Table of maximum atomic spin moment and gap between filled and empty levels for point defects in crystals that contain caesium

All entries in the table come from PBEsol calculations in Quantum ESPRESSO 7.5 and give the maximum atomic spin moment and gap between filled and empty levels of 18 point defects in crystals that contain caesium.

```
crystal      crystal structure                                               defect  max. spin moment of an atom (μB)  gap between filled and empty levels (eV)
Cs2MnCl4                I4/mmm                           Sb-doped, cell of 28 atoms                               4.3                                      0.00
Cs2InAgF6                Fm-3m                                              16.7% O                               0.4                                      0.00
CsAgO                   I4/mmm                                             8.33% Pb                               0.0                                      0.18
CsMnCl3                    R3m           Cl vacancy (site 1 of 3), cell of 29 atoms                               4.1                                      0.00
CsICl2                    R-3m                            S-doped, cell of 32 atoms                               0.4                                      0.00
Cs2PdF6                  Fm-3m                           Au-doped, cell of 36 atoms                               0.4                                      0.54
CsCuC2                P4_2/mmc                            P-doped, cell of 32 atoms                               0.2                                      0.00
CsLi2Cl3                  Cmcm                           Cd-doped, cell of 24 atoms                               0.2                                      0.35
Cs2NiO2                 I4/mmm                           Pt-doped, cell of 25 atoms                               1.2                                      0.99
Cs2YAgCl6                Fm-3m                           Se-doped, cell of 30 atoms                               0.4                                      0.00
Cs2Ni3P2I2                Fmm2                                             8.33% Cu                               0.1                                      0.07
CsRbMnF6                 F-43m                           Fe-doped, cell of 36 atoms                               2.4                                      0.00
CsRb3H4                  Pm-3m  H vacancy (next to 2 Cs and 4 Rb), cell of 31 atoms                               0.0                                      0.00
CsBr                 CsCl type                    Br interstitial, cell of 33 atoms                               0.4                                      0.40
CsCSN                     Pnma                           Ga-doped, cell of 32 atoms                               0.5                                      0.41
Cs2YAgBr6                Fm-3m                     H interstitial, cell of 31 atoms                               0.7                                      2.08
Cs2Mg2I3Br3                 Pm                                             11.1% Te                               0.4                                      0.45
Cs2NaAsO4               P2_1/m                         As vacancy, cell of 31 atoms                               1.3                                      1.03
```

The 3 crystals that contain bromine have a mean gap between filled and empty levels of 0.98 eV, the others one of 0.24 eV. Knowing the gap between filled and empty levels of a crystal here says little about its maximum atomic spin moment.